Calculated minimum optical phonon frequency and maximum zone-centre phonon frequency without LO shift of crystals of space group P-4m2

This table gives minimum optical phonon frequency and maximum zone-centre phonon frequency without LO shift for 16 crystals of space group P-4m2. They were computed in the unnamed plane-wave code at the PBE level. No calculation is needed for the mean atomic mass, which follows from the formula.

```
crystal       mean atomic mass (u)  min. optical phonon at Γ (cm⁻¹)  max. phonon at Γ, no LO shift (cm⁻¹)
ZnPbTe2                      131.9                             34.0                                 146.7
MgZn2PbTe4                   109.1                             14.3                                 265.9
ZnSnSb2                      106.9                             42.2                                 186.5
Cd2PbP2                       98.8                             43.4                                 206.5
MgCdTe2                       98.0                             44.5                                 245.6
Ba3Ca3InBiO2                  88.8                           −126.4                                 344.9
Ge3Sn                         84.1                             59.5                                 243.3
GaInAs2                       83.6                             59.8                                 228.8
GeSn2C                        80.5                             70.2                                 454.9
MnHgS2                        79.9                             43.9                                 272.6
AlSbAs2                       74.6                             49.9                                 301.4
YNbSe2O2                      62.0                           −103.7                                 311.7
Zn2SeS                        60.4                             78.2                                 269.7
HfTiS4                        59.1                           −117.9                                 374.5
ZnCuO2                        40.2                            106.1                                 487.0
NbSiC2                        36.3                            196.6                                 682.7
```

At 682.7 cm⁻¹, the maximum zone-centre phonon frequency without LO shift of NbSiC2 is the highest in the table. The lowest is that of ZnPbTe2, at 146.7 cm⁻¹. The mean atomic mass and the maximum zone-centre phonon frequency without LO shift tend to move in opposite directions: a higher mean atomic mass usually goes with a lower maximum zone-centre phonon frequency without LO shift. Ba3Ca3InBiO2 and Zn2SeS go against this tendency. The mean atomic mass of Ba3Ca3InBiO2 is higher (88.8 u against 60.4 u), yet its maximum zone-centre phonon frequency without LO shift is higher: 344.9 cm⁻¹ against 269.7 cm⁻¹. Splitting the table gives a mean maximum zone-centre phonon frequency without LO shift of 206.4 cm⁻¹ for the 3 crystals that contain lead and 338.7 cm⁻¹ for all others. Negative entries in the phonon table denote imaginary frequencies, which show that the structure is not stable in this form.